## Table: substitution energy, distance to the site's neighbours and change in volume per atom of point defects in crystals that contain sulfur

Below are substitution energy, distance to the site's neighbours and change in volume per atom of 15 point defects in crystals that contain sulfur. All values come from PET-OMat-S+D3(BJ) calculations run in UPET.

```
crystal     crystal structure                                                                defect  substitution energy (eV)  mean distance to neighbours (Å)  change in volume (%)
GaInS2                    R3m                                            Zn-doped, cell of 28 atoms                       0.4                           2.4518                -0.790
WMo3TeS7                 P3m1                                             V-doped, cell of 36 atoms                      -0.1                           2.5006                -0.302
Mo2TeS3                  P3m1                                            Sb-doped, cell of 24 atoms                       0.5                           2.7823                -0.141
ZnS                    P6_3mc                                            Be-doped, cell of 36 atoms                      -0.4                           2.1359                -1.775
MoS2                 P6_3/mmc  W-doped, +0.75% biaxial strain in the (0001) plane, cell of 24 atoms                       0.2                           2.4044                 0.083
Sb2Te2S                   R3m                                            Cl-doped, cell of 35 atoms                      -0.9                           2.9908                 1.639
TiSnSeS3                 P3m1                                            As-doped, cell of 24 atoms                       1.7                           2.5984                -1.217
Cu2ZnSnS4               I-42m                                            Ga-doped, cell of 32 atoms                      -0.7                           2.2980                -1.603
WMoSeS3                  P3m1                                            Bi-doped, cell of 36 atoms                       1.6                           2.8766                 1.218
W2Mo2Se5S3               P3m1                                            Sc-doped, cell of 36 atoms                      -0.7                           2.6016                 0.781
WMoSe3S                  P3m1                                            Nb-doped, cell of 24 atoms                      -0.6                           2.5134                 0.476
MoSeS                   P-6m2                                            As-doped, cell of 24 atoms                       1.1                           2.5623                -0.506
Hf2PtS6                 P-3m1                                             I-doped, cell of 36 atoms                       0.8                           2.9102                 2.266
HfSn3Se6S2               P3m1                                             I-doped, cell of 36 atoms                       0.0                           3.0010                 1.060
SbSI                     Pnma                                            Te-doped, cell of 24 atoms                       1.5                           2.9707                -1.153
```

I-doped HfSn3Se6S2 has the largest distance to the site's neighbours (3.0010 Å), Be-doped ZnS the smallest (2.1359 Å). In most cases a larger change in volume per atom comes with a larger distance to the site's neighbours. The comparison between Nb-doped WMoSe3S and Te-doped SbSI breaks the pattern. The change in volume per atom is 0.476 % for Nb-doped WMoSe3S and -1.153 % for Te-doped SbSI, but the distance to the site's neighbours of Nb-doped WMoSe3S, 2.5134 Å, is smaller than the 2.9707 Å found for Te-doped SbSI. Defects are neutral, and their energies are for atoms exchanged with the pure elements.